**Results for crystals that contain sulfur: minimum direct gaps**

For 13 crystals that contain sulfur, the minimum direct gaps were calculated with LDA in GPAW 26.7.0. The results are given in the following table. The crystal structures used here had previously been relaxed with r2SCAN+D3(BJ). The mean atomic mass listed in the table is obtained from the formula and not from the calculations.

```
crystal,structure,mean atomic mass (u),minimum direct gap (eV)
W2TeSe2S,Cm,114.21,1.20
W2Se3S,Pmn2_1,106.11,1.19
W2Se3S,Pmc2_1,106.11,1.25
HfSeS,P2/m,96.51,0.64
W2SeS3,P2_1/m,90.47,1.44
HfSnSe2S2,P3m1,86.54,1.30
Hf3SeS5,R3,86.08,1.31
Ga3In3Se4S2,Cm,77.80,0.55
HfSn2SeS5,P3m1,72.80,1.13
ZrSeS,P2/m,67.42,0.57
SnS2,I-42d,60.94,1.58
P8Se11S,P1,57.43,1.77
TiS3,P2_1/m,36.01,0.20
```

The mean atomic mass and the minimum direct gap of these crystals do not appear to be related in any clear way. Of the crystals in the table, P8Se11S has the largest minimum direct gap, at 1.77 eV, and TiS3 has the smallest, at 0.20 eV.